### Crystals that contain arsenic compared by formation energy and mean nearest-neighbour distance

The values below are calculated with LDA in CP2K 2026.2 and cover the formation energy and mean nearest-neighbour distance of 10 crystals that contain arsenic. Only the mean atomic mass derives from the formula itself, not from the calculations. Calculations of this kind do not show whether all of these crystals can be made, and some of them exist only on paper.

| crystal | mean atomic mass (u) | formation energy (eV/atom) | mean nearest-neighbour distance (Å) |
|---|---|---|---|
| Zr5Sb3As (P6_3/mcm) | 100 | -0.94 | 2.80 |
| As3H5O10 (P-1) | 22 | -1.30 | 1.33 |
| CdSnAs2 (R3m) | 95 | -0.03 | 2.58 |
| Cd2GeSnAs4 (P1) | 89 | -0.02 | 2.49 |
| Sb2As2Te3Se3 (C2/m) | 101 | -0.06 | 2.77 |
| Ga3In3As2N4 (P3m1) | 63 | -0.11 | 2.14 |
| AlB5As6 (Amm2) | 44 | 0.50 | 1.96 |
| ZnCoAsBr (R3m) | 70 | -0.14 | 2.30 |
| Al2AsP (P2_1/m) | 40 | -0.28 | 2.36 |
| In5Sb4As (R3m) | 114 | -0.12 | 2.74 |

Of all crystals listed, Zr5Sb3As shows the largest mean nearest-neighbour distance, at 2.80 Å, while As3H5O10 shows the smallest, at 1.33 Å. A higher mean atomic mass largely goes together with a larger mean nearest-neighbour distance, though not for every pair of crystals. Compared with Al2AsP, Ga3In3As2N4 has a higher mean atomic mass (63 u against 40 u) but a smaller mean nearest-neighbour distance (2.14 Å against 2.36 Å), contrary to the trend. The comparison of In5Sb4As with Zr5Sb3As yields another exception. Here In5Sb4As shows the higher mean atomic mass, 114 u against 100 u, and nonetheless its mean nearest-neighbour distance is smaller, 2.74 Å against 2.80 Å.